# Crystals that contain caesium and their calculated effective electron mass and effective hole mass

The effective electron mass and effective hole mass given here for 9 crystals that contain caesium were obtained by calculation, with TASK as the method and GPAW 26.7.0 as the code. The geometries entering the workflow had already been relaxed using r2SCAN, not the method of the property calculations. The mean atomic mass listed here is derived from the formula, not computed by the workflow.

| crystal | electron mass (mₑ) | mean atomic mass (u) | hole mass (mₑ) |
|---|---|---|---|
| Cs2Mg2SbP (P4mm) | 0.40 | 78 | 0.8 |
| CsMgSb (P4/nmm) | 0.34 | 93 | 0.6 |
| CsGeCl3 (cubic perovskite) | 0.19 | 62 | 0.1 |
| Cs2AgBiBr6 (Fm-3m) | 0.31 | 106 | 0.4 |
| CsSnBr3 (cubic perovskite) | 0.17 | 98 | 0.1 |
| CsPbBr3 (cubic perovskite) | 0.25 | 116 | 0.2 |
| CsGeBr3 (cubic perovskite) | 0.15 | 89 | 0.1 |
| CsYHgSe3 (Cmcm) | 0.40 | 110 | 0.6 |
| CsGeI3 (cubic perovskite) | 0.10 | 117 | 0.1 |

With one element stepping down its group through CsGeBr3 0.15 mₑ, CsSnBr3 0.17 mₑ, CsPbBr3 0.25 mₑ, the effective electron mass rises from each member to the next. The two properties tend to move together: where the effective hole mass is larger, the effective electron mass is usually larger too. The 3 crystals that contain germanium have a mean effective electron mass of 0.15 mₑ, while the remaining crystals average 0.31 mₑ.